Computed change in volume per atom, maximum gap near the Fermi level and distance to the site's neighbours, point defects in crystals that contain tellurium

The data set covers 6 point defects in crystals that contain tellurium. Their change in volume per atom, maximum gap near the Fermi level and distance to the site's neighbours are computed values, from rev-vdW-DF2 calculations run in Quantum ESPRESSO.

| crystal | crystal structure | defect | change in volume (%) | max. gap near the Fermi level (eV) | mean distance to neighbours (Å) |
|---|---|---|---|---|---|
| ScGe2SbTe5 | P3m1 | 5% P | -1.89 | 0.3 | 2.755 |
| Ga2In2Te3S | P3m1 | Cd-doped, cell of 32 atoms | -1.50 | 0.3 | 2.805 |
| MoTe2 | P6_3/mmc | 6.25% I | -0.31 | 0.6 | 2.770 |
| WMoTe2Se2 | P3m1 | V-doped, cell of 24 atoms | -0.64 | 0.2 | 2.598 |
| YGe2SbTe5 | P3m1 | Pb-doped, cell of 36 atoms | 0.67 | 0.5 | 3.211 |
| Sc2Ge2Te5 | P-3m1 | Ga-doped, cell of 36 atoms | -0.34 | 0.4 | 2.998 |

Of the crystals listed, V-doped WMoTe2Se2 has the smallest maximum gap near the Fermi level (0.2 eV) and MoTe2 with 6.25% I the largest (0.6 eV). In most cases, the entries with a larger maximum gap near the Fermi level are also those with a larger change in volume per atom. The trend does not hold for ScGe2SbTe5 with 5% P and V-doped WMoTe2Se2. Although ScGe2SbTe5 with 5% P has the larger maximum gap near the Fermi level of the two (0.3 eV versus 0.2 eV), its change in volume per atom of -1.89 % is smaller than that of V-doped WMoTe2Se2 (-0.64 %).